**Films that contain silicon: work function and surface energy**

Here we compare 10 films that contain silicon by their work function and surface energy. All values come from calculations with PBE in VASP.

| crystal | crystal structure | film | work function (eV) | surface energy (J/m²) |
|---|---|---|---|---|
| NbNiSi(101) | P4_2/mmc | 9.9 Å | 3.43 | 1.57 |
| SrAg2Si2(100) | I4/mmm | 6.6 Å | 3.81 | 0.93 |
| CaSi2(11-20) | CdI2 type | 7.8 Å | 3.82 | 0.79 |
| TiSi2(100) | Fddd | 3.6 Å | 3.92 | 1.91 |
| HfTiSi2Ge2(110) | F222 | 10.9 Å | 3.96 | 1.84 |
| ZrHfSi4(100) | Pmma | 3.7 Å | 4.24 | 1.57 |
| Mn2CoSi(110) | F-43m | 4.0 Å | 4.25 | 2.27 |
| WSi2(0001) | P6_422 | 6.6 Å | 4.32 | 1.99 |
| NbReSi(10-10) | P-62m | 17.9 Å | 4.44 | 2.56 |
| GeSiC2(11-20) | R3m | 4.8 Å | 4.94 | 1.72 |

Crystals with a larger work function mostly have a higher surface energy as well. The tendency does not hold for GeSiC2(11-20) and Mn2CoSi(110). Although GeSiC2(11-20) has a larger work function (4.94 eV against 4.25 eV), its surface energy is lower than that of Mn2CoSi(110) (1.72 J/m² against 2.27 J/m²).